### Mean nearest-neighbour distance, density and band gap, crystals that contain selenium

Calculated mean nearest-neighbour distance, density and band gap for 15 crystals that contain selenium. Method GFN1-xTB, program tblite. The mean atomic mass needs no calculation and is given from the formula. These calculations do not show whether all of these crystals can be made. Some exist only on paper.

| crystal | structure | mean nearest-neighbour distance (Å) | density (g/cm³) | band gap (eV) | mean atomic mass (u) |
|---|---|---|---|---|---|
| PtSe | P4_2/m | 2.45 | 11.5 | 0.00 | 137.0 |
| ReW3Se8 | Pmm2 | 2.52 | 10.1 | 0.00 | 114.1 |
| ReW3Se6S2 | Pm | 2.49 | 9.7 | 0.00 | 106.3 |
| W4Se5S3 | Cm | 2.46 | 9.4 | 1.47 | 102.2 |
| W3MoSe8 | Imm2 | 2.53 | 9.3 | 1.24 | 106.6 |
| W2Mo2Se7S | Pm | 2.52 | 8.3 | 1.16 | 95.4 |
| W2Mo2Se3S5 | Cm | 2.45 | 7.4 | 1.37 | 79.7 |
| InMo6Se8 | R-3 | 2.60 | 7.4 | 0.00 | 88.2 |
| NbMo3Se7S | P3m1 | 2.55 | 7.0 | 0.00 | 80.5 |
| TaMo3Se2S6 | P3m1 | 2.48 | 6.3 | 0.00 | 68.3 |
| WMoSe6 | P4cc | 2.36 | 5.9 | 0.36 | 94.2 |
| WSe3 | ReO3 type | 2.45 | 5.9 | 0.00 | 105.2 |
| ZrSe2 | P2_1/c | 2.66 | 5.9 | 0.56 | 83.1 |
| Zr2Se3S | P2_1 | 2.64 | 5.6 | 0.59 | 75.2 |
| Zr4Se5S3 | P1 | 2.62 | 5.3 | 0.58 | 71.3 |

Range of density: from 5.3 g/cm³ for Zr4Se5S3 to 11.5 g/cm³ for PtSe. Where the density is higher, the mean atomic mass is mostly higher too. W2Mo2Se3S5 and WSe3 go against the trend. Density: 7.4 g/cm³ and 5.9 g/cm³. Mean atomic mass: 79.7 u and 105.2 u, so the mean atomic mass of W2Mo2Se3S5 is lower. Density of WSe3 is below that of W2Mo2Se3S5 while its atoms are heavier. Explanation: more volume per atom, 29.456 Å³ for WSe3 and 17.984 Å³ for W2Mo2Se3S5. 3 crystals contain zirconium. Their mean density is 5.6 g/cm³, against 8.2 g/cm³ for the rest.